## Results for crystals that contain lithium: minimum direct gaps

The table lists the minimum direct gaps of 11 crystals that contain lithium, calculated with HSE06@PBE in GPAW. Structure relaxation had been done earlier with PBEsol. Unlike the other columns, the mean atomic mass came from the formula rather than from the calculations.

| crystal | mean atomic mass (u) | minimum direct gap (eV) |
|---|---|---|
| LiH2BrO (Cmcm) | 21.0 | 5.8 |
| LiLaW2Se8 (I-4) | 95.4 | 1.2 |
| LiInTe2 (I-42d) | 94.2 | 2.2 |
| LiInS2 (R3m) | 46.5 | 2.9 |
| CaLi2Ta2O7 (I4/mmm) | 44.0 | 4.5 |
| LiCl (wurtzite) | 21.2 | 7.3 |
| LiInSe2 (R-3m) | 69.9 | 1.8 |
| Li2BrCl (Amm2) | 32.3 | 5.8 |
| LiGaO2 (Pna2_1) | 27.2 | 5.0 |
| Li6AsClO5 (F-43m) | 17.8 | 5.7 |
| Cs2LiBiBr6 (P4/mmm) | 96.1 | 1.7 |

In general, the minimum direct gap was smaller where the mean atomic mass was higher. LiCl (mean atomic mass 21.2 u, minimum direct gap 7.3 eV) and Li6AsClO5 (mean atomic mass 17.8 u, minimum direct gap 5.7 eV) did not fit: the crystal with the higher mean atomic mass had the larger minimum direct gap. Averaged over the 3 crystals that contain chlorine, the minimum direct gap was 6.3 eV, against 3.1 eV for the rest.

Whether every crystal listed here can be synthesised was not established by the calculations. Some are known only as hypothetical structures.